## Crystals of two elements: density and volume per atom

The following table gives density and volume per atom for 19 crystals of two elements. The values were obtained from PBE calculations performed with VASP. The mean atomic mass column follows from the formulas and is not an outcome of the calculations.

```
crystal,structure,density (g/cm³),mean atomic mass (u),volume per atom (Å³)
CsBi3,I4/mmm,8.6,190.0,36.47
SnPb2,rutile,7.5,177.7,39.47
Ta5N,P-3m1,15.6,153.1,16.31
LiOs2,Immm,16.0,129.1,13.41
Mo3Pb,Cu3Au type,11.8,123.8,17.48
La2S,P4/mmm,4.3,103.3,40.10
Sr3Mo,Cu3Au type,4.2,89.7,35.32
ScMo3,Cu3Au type,8.0,83.2,17.20
NaPd,P-62m,5.7,64.7,18.96
BSe2,cubic Laves,4.3,56.3,21.54
Ge3P2,P-3m1,4.8,56.0,19.45
BAs2,P4/mmm,4.4,53.6,20.16
NiSi2,Pnnm,4.6,38.3,13.72
MoC3,Cu3Au type,6.5,33.0,8.47
GaC2,P4/nmm,4.7,31.2,11.03
Si3F,P6_3/m,3.1,25.8,14.00
Si4C,P6/mmm,2.5,24.9,16.22
AlN,P2,2.8,20.5,12.34
C2N,Pn-3m,3.2,12.7,6.66
```

- In terms of density, LiOs2 (16.0 g/cm³) and Si4C (2.5 g/cm³) mark the two ends of the range.
- As a rule, though not without exception, the crystals with a higher density also show a higher mean atomic mass.
- MoC3 and Sr3Mo run against this tendency. The density of MoC3 is higher (6.5 g/cm³ against 4.2 g/cm³), yet its mean atomic mass is lower (33.0 u against 89.7 u).
- Although the atoms of Sr3Mo are heavier, it is the less dense of the two. This follows entirely from the volume per atom, which is 35.32 Å³ for Sr3Mo against 8.47 Å³ for MoC3.
- The comparison of Ge3P2 with La2S yields a further exception. Of the two, Ge3P2 has the higher density, 4.8 g/cm³ as opposed to 4.3 g/cm³. Its mean atomic mass, however, is lower: 56.0 u for Ge3P2 against 103.3 u for La2S.
- In comparison with Ge3P2, the crystal La2S has heavier atoms yet a lower density. The reason is the volume per atom: 40.10 Å³ for La2S and 19.45 Å³ for Ge3P2.
- The 3 crystals that contain silicon have a mean density of 3.4 g/cm³, compared with 7.0 g/cm³ for the rest.